How films with (010) faces that contain arsenic compare: band gap and electron affinity

The table lists 12 films with (010) faces that contain arsenic. For each one it gives the band gap and electron affinity. All values were calculated with PBE in VASP.

| crystal | crystal structure | film | band gap (eV) | electron affinity (eV) |
|---|---|---|---|---|
| In4As2PN(010) | Cm | 4.1 Å | 1.60 | 3.8 |
| Al3Ga2Sb3As2(010) | Cm | 4.3 Å | 1.48 | 3.7 |
| Al2GaAs3(010) | – | 12 Å, As at the surface | 1.07 | 4.1 |
| Al2GaAsP2(010) | Imm2 | 11.8 Å | 1.06 | 4.2 |
| AlGa2As3(010) | Imm2 | 12.2 Å | 0.97 | 4.1 |
| GaIn2Sb2As(010) | Cm | 9.0 Å | 0.79 | 3.9 |
| GaInAs2(010) | Cm | 10.5 Å | 0.71 | 4.2 |
| In3AsP2(010) | Imm2 | 6.4 Å | 0.56 | 4.5 |
| Al3GaAs3P(010) | Cm | 6.0 Å | 0.38 | 5.0 |
| Al4As3P(010) | Cm | 6.0 Å | 0.35 | 5.1 |
| Ga5SbAs4(010) | Cm | 6.2 Å | 0.29 | 4.6 |
| Ga5Sb2As3(010) | Cm | 6.3 Å | 0.24 | 4.6 |

Crystals with a larger band gap mostly have a smaller electron affinity. The rule is not strict, though. The tendency does not hold for Al2GaAsP2(010) and GaIn2Sb2As(010). With 1.06 eV against 0.79 eV, Al2GaAsP2(010) has the larger band gap, but with 4.2 eV against 3.9 eV, its electron affinity is larger. Al4As3P(010) has the largest electron affinity in the table, at 5.1 eV. Al3Ga2Sb3As2(010) has the smallest, at 3.7 eV.